**Density and volume per atom of crystals with the rock-salt structure that contain chlorine**

The table below lists the density and volume per atom of 9 crystals with the rock-salt structure that contain chlorine, calculated with PET-OMat-S in UPET. The values of the mean atomic mass derive from the formula of each crystal, not from the calculations.

| crystal | mean atomic mass (u) | density (g/cm³) | volume per atom (Å³) |
|---|---|---|---|
| CsCl | 84.18 | 3.15 | 44.4 |
| RbCl | 60.46 | 2.67 | 37.6 |
| TlCl | 119.91 | 5.74 | 34.7 |
| InCl | 75.13 | 3.69 | 33.8 |
| KCl | 37.27 | 1.90 | 32.5 |
| NaCl | 29.22 | 2.10 | 23.1 |
| AgCl | 71.66 | 5.41 | 22.0 |
| VCl | 43.20 | 3.91 | 18.4 |
| LiCl | 21.20 | 2.07 | 17.0 |

Crystals with a higher mean atomic mass tend to have a larger volume per atom as well. An exception is InCl: its mean atomic mass (75.13 u) is higher than that of RbCl (60.46 u), yet its volume per atom (33.8 Å³) is smaller than that of RbCl (37.6 Å³). Among the crystals considered, CsCl has the largest volume per atom (44.4 Å³) and LiCl the smallest (17.0 Å³).